## Results for crystals that contain iron: minimum optical phonon frequency, bulk modulus and mean nearest-neighbour distance

This table collects minimum optical phonon frequency, bulk modulus and mean nearest-neighbour distance for 13 crystals that contain iron, all obtained from PET-OMat-S calculations in UPET.

```
crystal               min. optical phonon at Γ (cm⁻¹)  bulk modulus (GPa)  mean nearest-neighbour distance (Å)
Mn2FeTe3 (R32)                                   63.4               32.38                                 2.77
RbFeNiAs2 (I-4m2)                                74.8               38.99                                 2.57
LiFeF4 (Cmmm)                                    33.2               51.56                                 1.96
ThFe2 (cubic Laves)                             106.2               69.08                                 2.76
Fe3Au3O8 (R32)                                 -107.4              141.12                                 1.99
TiFePd (Imma)                                   -36.7              148.57                                 2.59
Fe2Ni2Pd5Si (P4/mmm)                             51.0              155.01                                 2.61
Mn2Fe5Co (Amm2)                                 156.9              164.43                                 2.44
Fe3CoNi8 (Pmmm)                                 113.6              169.47                                 2.48
FeNi (P4/mmm)                                   203.3              171.64                                 2.50
FeCo4 (Immm)                                    106.4              175.47                                 2.48
VFeSi (half-Heusler)                            252.6              175.51                                 2.36
Fe2CoNi5 (P4/mmm)                               138.6              177.79                                 2.48
```

Crystals with a higher minimum optical phonon frequency mostly have a higher bulk modulus as well. Compare Mn2FeTe3 and Fe3Au3O8. The minimum optical phonon frequency is 63.4 cm⁻¹ for Mn2FeTe3 and -107.4 cm⁻¹ for Fe3Au3O8, and the bulk modulus is 32.38 GPa for Mn2FeTe3 and 141.12 GPa for Fe3Au3O8. The crystal with the higher minimum optical phonon frequency thus has the lower bulk modulus, against the tendency. Likewise, RbFeNiAs2 and TiFePd do not follow the tendency: although the minimum optical phonon frequency of RbFeNiAs2 (74.8 cm⁻¹) is higher than that of TiFePd (-36.7 cm⁻¹), the bulk modulus of RbFeNiAs2 (38.99 GPa) is lower than that of TiFePd (148.57 GPa). The minimum optical phonon frequency of ThFe2, 106.2 cm⁻¹, is close to that of FeCo4, 106.4 cm⁻¹. Their bulk moduli differ clearly: 69.08 GPa against 175.47 GPa.

The table reports imaginary phonon frequencies as negative values. Any negative value therefore marks the structure as unstable in the form considered.